Crystals that contain silicon: density, formation energy and mean nearest-neighbour distance

The values in the following table are the density, formation energy and mean nearest-neighbour distance of 10 crystals that contain silicon. I obtained them from optB88-vdW calculations carried out in CP2K 2026.2.

```
crystal      structure  density (g/cm³)  formation energy (eV/atom)  mean nearest-neighbour distance (Å)
Pt6Si2Ge           P-6             15.6                      -0.409                               2.4844
Ti3VWSi3        P6_322              6.4                      -0.577                               2.5411
Si4Ge3Sn2C3       P3m1              4.8                       0.189                               2.1980
W2Mo2Si5Ge3         Pm              8.7                      -0.034                               2.6149
Ti7SiC8           P3m1              4.0                       0.223                               1.9146
SrSiN2          P4/nmm              4.6                      -1.074                               1.9952
Si6GeSnC6          R3m              4.1                       0.170                               1.9368
Si4GeSnC4           Cm              4.4                       0.242                               1.9750
SiSn3C4          P-43m              6.0                       0.659                               2.0391
W3MoSi7Ge         Pmm2              9.0                      -0.090                               2.6101
```

The largest mean nearest-neighbour distance in the table belongs to W2Mo2Si5Ge3 (2.6149 Å), the smallest to Ti7SiC8 (1.9146 Å). A larger mean nearest-neighbour distance mostly goes with a higher density in this table. Compare W2Mo2Si5Ge3 and Pt6Si2Ge. Although the mean nearest-neighbour distance of W2Mo2Si5Ge3 (2.6149 Å) is larger than that of Pt6Si2Ge (2.4844 Å), the density of W2Mo2Si5Ge3 (8.7 g/cm³) is lower than that of Pt6Si2Ge (15.6 g/cm³).